Here are the mean nearest-neighbour distance, density, bulk modulus and density of states near the Fermi level of 7 crystals that contain mercury, as obtained from PBEsol calculations with VASP 6.6.1.

| crystal | mean nearest-neighbour distance (Å) | density (g/cm³) | bulk modulus (GPa) | DOS within 0.2 eV of the Fermi level (states/eV per atom) |
|---|---|---|---|---|
| MnHg (P4/mmm) | 2.8168 | 12.34 | 88.7 | 0.897 |
| NiHg (P4/mmm) | 2.6837 | 14.47 | 149.9 | 0.615 |
| Hg4TeSe3 (Cmmm) | 2.8561 | 10.10 | 68.5 | 0.528 |
| GaHgO2 (P6_3/mmc) | 2.0879 | 9.61 | 129.3 | 0.446 |
| HgZnTe2 (P4/mmm) | 2.9224 | 8.62 | 62.2 | 0.445 |
| NaHg (CsCl type) | 3.1596 | 7.65 | 23.2 | 0.407 |
| MgHg3O4 (Pmmm) | 2.2333 | 10.77 | 124.2 | 0.197 |

The extremes of the mean nearest-neighbour distance are NaHg at 3.1596 Å and GaHgO2 at 2.0879 Å. The bulk modulus and the mean nearest-neighbour distance tend to move in opposite directions in this table. NiHg and GaHgO2 go against this: the bulk modulus of NiHg is higher (149.9 GPa against 129.3 GPa), yet its mean nearest-neighbour distance is larger (2.6837 Å against 2.0879 Å).